## Phosphorus-doped crystals that contain selenium and their calculated density of states near the Fermi level, change in volume per atom, substitution energy and distance to the site's neighbours

This brief covers 10 phosphorus-doped crystals that contain selenium. Their density of states near the Fermi level, change in volume per atom, substitution energy and distance to the site's neighbours, as listed in the table, were calculated with PBEsol in the unnamed code.

| crystal | crystal structure | defect | DOS within 0.4 eV of the Fermi level (states/eV per atom) | change in volume (%) | substitution energy (eV) | mean distance to neighbours (Å) |
|---|---|---|---|---|---|---|
| Ti5Se4 | I4/m | P-doped, cell of 27 atoms | 0.8 | -0.2 | 0.299 | 2.498 |
| Ni2SeS | P-6m2 | P-doped, cell of 36 atoms | 0.7 | -0.1 | -0.114 | 2.313 |
| Bi2Se | P-3m1 | P-doped, cell of 36 atoms | 0.6 | -1.3 | 1.339 | 2.936 |
| La2SeS | P4/mmm | P-doped, cell of 32 atoms | 0.6 | 0.6 | 1.050 | 2.947 |
| Ti3Se4 | P6_3/m | P-doped, cell of 28 atoms | 0.6 | -0.4 | 0.887 | 2.448 |
| Nb4VSe8 | P6_3/mmc | P-doped, cell of 26 atoms | 0.4 | -0.5 | 1.284 | 2.440 |
| Nb3Se4 | P6_3/m | P-doped, cell of 42 atoms | 0.4 | -0.8 | -0.168 | 2.571 |
| Ir3Te4Se4 | P-1 | P-doped, cell of 33 atoms | 0.4 | -0.8 | 0.183 | 2.414 |
| Cu3SbSe4 | I-42m | P-doped, cell of 32 atoms | 0.3 | -2.4 | 0.365 | 2.351 |
| ScInSe2 | R3m | P-doped, cell of 28 atoms | 0.1 | -1.0 | 1.393 | 2.630 |

The highest density of states near the Fermi level in the table belongs to P-doped Ti5Se4 (0.8 states/eV per atom). The lowest belongs to P-doped ScInSe2 (0.1 states/eV per atom). Crystals with a higher density of states near the Fermi level tend to have a larger change in volume per atom as well. The tendency does not hold for P-doped Bi2Se and P-doped Nb4VSe8. Although P-doped Bi2Se has a higher density of states near the Fermi level (0.6 states/eV per atom, against 0.4 states/eV per atom for P-doped Nb4VSe8), its change in volume per atom of -1.3 % is smaller than the -0.5 % of P-doped Nb4VSe8.

All defects are neutral, and their energies refer to atoms exchanged with the pure elements.